# Sheets that contain germanium: effective hole mass, mean nearest-neighbour distance and effective electron mass

Each row is one of 10 sheets that contain germanium. The columns give effective hole mass, mean nearest-neighbour distance and effective electron mass. Every value was calculated with rev-vdW-DF2, using Quantum ESPRESSO 7.5.

```
crystal,form,hole mass (mₑ),mean nearest-neighbour distance (Å),electron mass (mₑ)
Sc2Ge2S5,single layer,1.24,2.60,0.26
TlGeF3,2 layers,1.12,2.07,0.85
TiGeO3,2 layers,0.75,1.93,2.27
GeSnS3,2 layers,0.69,2.32,2.03
GeP,2 layers,0.56,2.36,0.32
Ge2PBr,single layer,0.54,2.50,0.19
Ge4TeSeS2,2 layers,0.53,2.52,0.21
GeSnBi4Te8,2 layers,0.31,3.06,0.10
GeBi2Te4,2 layers,0.27,3.04,0.10
GeSnSe2,3 layers,0.25,2.64,0.45
```

The effective hole mass and the mean nearest-neighbour distance tend to move in opposite directions. Crystals with a larger effective hole mass mostly have a smaller mean nearest-neighbour distance. The trend fails for Sc2Ge2S5 and GeSnS3. By effective hole mass, Sc2Ge2S5 is ahead: 1.24 mₑ against 0.69 mₑ. By mean nearest-neighbour distance, the result is larger for Sc2Ge2S5: 2.60 Å against 2.32 Å. The 3 crystals that contain tellurium have a mean effective hole mass of 0.37 mₑ. The others average 0.74 mₑ.